## Computed effective hole mass and minimum direct gap of crystals of four elements

The following table holds the effective hole mass and minimum direct gap of 9 crystals of four elements. All values come from calculations with revPBE in GPAW. The crystal structures stem from an earlier relaxation with PBEsol.

| crystal | structure | hole mass (mₑ) | minimum direct gap (eV) |
|---|---|---|---|
| HfTlCu3Se4 | P-43m | 0.77 | 2.0 |
| MgZn2CdS4 | P3m1 | 0.55 | 1.8 |
| NaHfCu3Se4 | P-43m | 0.70 | 1.7 |
| MgZn2HgS4 | P3m1 | 0.48 | 1.2 |
| AlGa4InN6 | P3m1 | 0.63 | 1.1 |
| B4SbAs2P | P-42m | 0.24 | 1.0 |
| B6Sb2AsP3 | Pm | 0.26 | 0.7 |
| Ga6SbAsP4 | Pm | 0.18 | 0.6 |
| GaBPN | P3m1 | 0.40 | 0.6 |

Sorting by minimum direct gap, we find that the effective hole mass mostly rises along with it. A case that does not fit is the comparison of B4SbAs2P (minimum direct gap 1.0 eV, effective hole mass 0.24 mₑ) with GaBPN (minimum direct gap 0.6 eV, effective hole mass 0.40 mₑ), where the larger minimum direct gap is accompanied by a smaller effective hole mass. Averaging over the 4 crystals that contain phosphorus, we obtain a minimum direct gap of 0.7 eV. The remaining crystals average 1.6 eV.